We calculated the band gaps of 11 crystals of space group P6_3/mmc with SCAN, running the calculations in GPAW 26.7.0. The table gathers the results. The geometry of each crystal comes from an earlier relaxation with rev-vdW-DF2, a separate method. The mean atomic mass in the table is not a result of the calculations. It follows directly from the chemical formula.

```
crystal  mean atomic mass (u)  band gap (eV)
ReTe2                     147           0.00
WTe2                      146           0.85
PbSe                      143           1.32
WSe2                      114           1.14
MoSe2                      85           0.97
WS2                        83           1.13
GaAs                       72           0.00
MoS2                       53           0.98
BAs                        43           0.00
BN                         12           4.00
C                          12           0.00
```

Knowing the mean atomic mass of a crystal in this table tells you little about its band gap.